Mean nearest-neighbour distance and surface energy of films that contain tellurium

This table covers 8 films that contain tellurium. Their mean nearest-neighbour distance and surface energy were calculated in UPET at the PET-OMAD-S level.

```json
[
  {"crystal": "InMo3Te3(0001)", "crystal structure": "P6_3/m", "film": "9.1 Å", "mean nearest-neighbour distance (Å)": 2.77, "surface energy (J/m²)": 0.9},
  {"crystal": "Ge5Te3S2(010)", "crystal structure": "Cm", "film": "8.0 Å", "mean nearest-neighbour distance (Å)": 2.58, "surface energy (J/m²)": 0.3},
  {"crystal": "CoTe2(110)", "crystal structure": "Pa-3", "film": "8.9 Å", "mean nearest-neighbour distance (Å)": 2.48, "surface energy (J/m²)": 0.7},
  {"crystal": "Li2GaPTe(110)", "crystal structure": "P4/mmm", "film": "7.7 Å", "mean nearest-neighbour distance (Å)": 2.52, "surface energy (J/m²)": 0.4},
  {"crystal": "Nb3Te4(0001)", "crystal structure": "P6_3/m", "film": "3.7 Å", "mean nearest-neighbour distance (Å)": 2.71, "surface energy (J/m²)": 0.6},
  {"crystal": "GeTe2O6(010)", "crystal structure": "P2_1/c", "film": "10.3 Å", "mean nearest-neighbour distance (Å)": 1.93, "surface energy (J/m²)": 0.5},
  {"crystal": "ReMoTe2S2(110)", "crystal structure": "Imm2", "film": "15.0 Å", "mean nearest-neighbour distance (Å)": 2.47, "surface energy (J/m²)": 0.6},
  {"crystal": "TiSnAs2Te2(100)", "crystal structure": "Imm2", "film": "7.3 Å", "mean nearest-neighbour distance (Å)": 2.65, "surface energy (J/m²)": 0.3}
]
```

For these crystals, knowing the surface energy says little about the mean nearest-neighbour distance. Of all entries, InMo3Te3(0001) has the largest mean nearest-neighbour distance, at 2.77 Å, and GeTe2O6(010) the smallest, at 1.93 Å.